Crystals of space group P3_221: calculated effective electron mass, lattice parameter c and maximum zone-centre phonon frequency without LO shift

Calculations with PBEsol, carried out in Quantum ESPRESSO, provide the effective electron mass, lattice parameter c and maximum zone-centre phonon frequency without LO shift of the 6 crystals of space group P3_221 listed below. The mean atomic mass is not a calculated result. It follows directly from the chemical formula.

| crystal | electron mass (mₑ) | mean atomic mass (u) | c (Å) | max. phonon at Γ, no LO shift (cm⁻¹) |
|---|---|---|---|---|
| SnO2 | 0.3 | 50.24 | 6.2615 | 753 |
| GeO2 | 0.4 | 34.88 | 5.6888 | 903 |
| SiO2 | 0.5 | 20.03 | 5.4413 | 1138 |
| SiSe2 | 0.4 | 62.01 | 7.1914 | 429 |
| CO2 | 1.1 | 14.67 | 4.5892 | 1175 |
| SiS2 | 0.5 | 30.74 | 6.7603 | 535 |

The largest effective electron mass in the table belongs to CO2 (1.1 mₑ). The smallest belongs to SnO2 (0.3 mₑ). The effective electron mass tends to decrease as the mean atomic mass increases. Crystals whose mean atomic mass is higher mostly show a smaller effective electron mass. This does not hold for SiSe2 and SnO2. The mean atomic mass is 62.01 u for SiSe2 and 50.24 u for SnO2, whereas the effective electron mass is 0.4 mₑ for SiSe2 and 0.3 mₑ for SnO2, so that the effective electron mass of SiSe2 is larger.